# Computed values: volume per atom and Poisson's ratio of crystals that contain aluminium

Here we look at 11 crystals that contain aluminium. For each one, the table gives the volume per atom and Poisson's ratio as calculated with PBEsol using GPAW.

| crystal | volume per atom (Å³) | Poisson's ratio |
|---|---|---|
| Al2Ru (antifluorite) | 16.425 | 0.3582 |
| AlCd2AuTe4 (I-42m) | 31.584 | 0.3455 |
| Al2CuRh (P4/mmm) | 13.152 | 0.3122 |
| GaAlAs2 (I-42d) | 23.002 | 0.2626 |
| Zn2AlAgS4 (I-42m) | 19.978 | 0.3391 |
| AlAgHg2Te4 (I-42m) | 32.086 | 0.3459 |
| Mg2AlCuS4 (I-42m) | 20.278 | 0.3516 |
| AlTlSb2 (P-4m2) | 32.468 | 0.3005 |
| TiAlCuIr (F-43m) | 13.799 | 0.3650 |
| LiAl2Rh (Heusler) | 13.511 | 0.2875 |
| AlInAsP (P3m1) | 24.020 | 0.2901 |

- Looking down the column, TiAlCuIr has the highest Poisson's ratio in the table (0.3650), while GaAlAs2 has the lowest (0.2626).
- In this set of crystals, the Poisson's ratio does not tell us much about the volume per atom. The two show no clear connection.
- Compare LiAl2Rh and AlInAsP: their Poisson's ratio is nearly the same (0.2875 and 0.2901), but their volume per atom differs clearly (13.511 Å³ and 24.020 Å³).